For 8 crystals of three elements, the volume per atom and maximum atomic spin moment were calculated with PBE+D3(BJ). The calculations were performed with VASP 6.6.1, and the results are collected in the table. Unlike the other columns, the mean atomic mass is not obtained from the calculations but from the formula of each crystal.

```
crystal  structure  volume per atom (Å³)  max. spin moment of an atom (μB)  mean atomic mass (u)
VSbTe4    P6_3/mmc                  27.0                               1.3                   114
VSbTe4       P-6m2                  26.7                               0.9                   114
HfVSe4        P2/m                  21.4                               1.2                    91
TiPSe3         R-3                  21.1                               0.8                    63
VSn2S6       P-3m1                  20.6                               1.2                    53
VSnS4         P3m1                  19.8                               1.1                    50
GaCuO2        P3m1                  11.8                               0.3                    41
FeNiO4        R-3m                  10.3                               1.8                    30
```

The volumes per atom and mean atomic masses in the table are broadly correlated: crystals with a larger volume per atom mostly show a higher mean atomic mass. The mean volume per atom amounts to 23.1 Å³ for the 5 crystals that contain vanadium and to 14.4 Å³ for all other crystals in the table. Of the crystals listed, VSbTe4 (P6_3/mmc) has the largest volume per atom (27.0 Å³) and FeNiO4 the smallest volume per atom (10.3 Å³).